# Lattice parameter a, bulk modulus and linear thermal expansion coefficient at 300 K in a set of crystals with the Heusler structure

The table below gives the lattice parameter a, bulk modulus and linear thermal expansion coefficient at 300 K of 14 crystals with the Heusler structure, calculated with PET-OMAD-S in UPET.

```
crystal  a (Å)  bulk modulus (GPa)  linear thermal expansion at 300 K (×10⁻⁶/K)
HfZnCu2  6.090                 133                                           14
ScInAg2  6.676                  92                                           18
ZrAlCu2  6.170                 127                                           13
AlGaRu2  5.962                 207                                           10
ScInAu2  6.682                 110                                           17
YInAg2   6.877                  82                                           18
LiIn2Pd  6.515                  78                                           20
Ga2IrRu  5.999                 216                                           10
TiAlCu2  5.957                 132                                           14
LiAg2Ge  6.295                  77                                           26
YScCu2   6.647                  81                                           14
YInPd2   6.688                 111                                           16
RuWGe2   6.118                 218                                           12
ScInCu2  6.316                 101                                           17
```

In most cases, a crystal whose linear thermal expansion coefficient at 300 K is larger has a lower bulk modulus. The trend does not hold for ScInAu2 and YScCu2. Although ScInAu2 has a larger linear thermal expansion coefficient at 300 K (17 ×10⁻⁶/K versus 14 ×10⁻⁶/K), its bulk modulus is higher, at 110 GPa compared with 81 GPa. The bulk modulus changes direction along the group series ScInCu2 101 GPa, ScInAg2 92 GPa, ScInAu2 110 GPa.